The following table contains calculated maximum zone-centre phonon frequency without LO shift, volume per atom and minimum direct gap for 13 crystals of space group Cmcm. The calculations used r2SCAN as implemented in the unnamed code. Unlike the other columns, the mean atomic mass is obtained directly from the formula and not from the calculations.

\begin{tabular}{lrrrr}
\hline
crystal & max. phonon at Γ, no LO shift (cm⁻¹) & volume per atom (Å³) & mean atomic mass (u) & minimum direct gap (eV) \\
\hline
LiH2ClO & 3521.1 & 11.063 & 12 & 6.166 \\
CaSO4 & 1151.7 & 12.697 & 23 & 7.421 \\
Li2CrO4 & 971.4 & 10.657 & 19 & 2.776 \\
MgSeO4 & 969.6 & 12.086 & 28 & 4.164 \\
K2CrO4 & 964.0 & 17.741 & 28 & 3.436 \\
CdSeO4 & 933.4 & 14.322 & 43 & 2.995 \\
Na2MoO4 & 926.9 & 14.850 & 29 & 4.895 \\
CrAg2O4 & 882.8 & 13.814 & 47 & 1.400 \\
Ti3N2O3 & 742.2 & 11.423 & 27 & 1.949 \\
Zr3N2O3 & 708.1 & 14.334 & 44 & 3.393 \\
BaCdSO & 563.2 & 21.783 & 74 & 2.207 \\
InBr & 96.3 & 32.537 & 97 & 1.641 \\
InI & 82.0 & 37.837 & 121 & 1.621 \\
\hline
\end{tabular}

The maximum zone-centre phonon frequency without LO shift and the minimum direct gap tend to increase together across the table. Although Li2CrO4 has a higher maximum zone-centre phonon frequency without LO shift than Na2MoO4 (971.4 cm⁻¹ and 926.9 cm⁻¹), its minimum direct gap of 2.776 eV is smaller than the 4.895 eV of Na2MoO4. In addition, CrAg2O4 has a higher maximum zone-centre phonon frequency without LO shift than BaCdSO (882.8 cm⁻¹ and 563.2 cm⁻¹, respectively) but a smaller minimum direct gap (1.400 eV and 2.207 eV, respectively), which constitutes a further exception. CaSO4 has the largest minimum direct gap in the table, 7.421 eV. The smallest value, 1.400 eV, belongs to CrAg2O4.